I used VASP 6.6.1 with LDA to calculate the density of states near the Fermi level and work function of the 6 films that contain molybdenum in this table. I did not relax the structures with the method used for these numbers. They were relaxed with r2SCAN first.

| crystal | crystal structure | film | DOS within 0.2 eV of the Fermi level (states/eV per atom) | work function (eV) |
|---|---|---|---|---|
| ReMoTe2S2(110) | Imm2 | 15.0 Å | 0.34 | 4.84 |
| MoSiC2(11-20) | P3m1 | 4.6 Å | 0.50 | 4.87 |
| VMoN2(10-10) | P-3m1 | 4.8 Å | 0.59 | 4.94 |
| ZrIr2MoSi2(100) | Pmn2_1 | 7.6 Å | 0.75 | 4.81 |
| WMoSi3Ge(010) | Amm2 | 6.8 Å | 0.75 | 4.55 |
| Nb2Mo3(100) | C2/m | 6.5 Å | 1.20 | 4.33 |

VMoN2(10-10) has the largest work function in the table, 4.94 eV, and Nb2Mo3(100) has the smallest work function, 4.33 eV. As a rule in this table, a larger work function goes together with a lower density of states near the Fermi level. VMoN2(10-10) and ReMoTe2S2(110) go against this. VMoN2(10-10) has the larger work function of the two, 4.94 eV compared with 4.84 eV, but its density of states near the Fermi level, 0.59 states/eV per atom, is higher than the 0.34 states/eV per atom of ReMoTe2S2(110).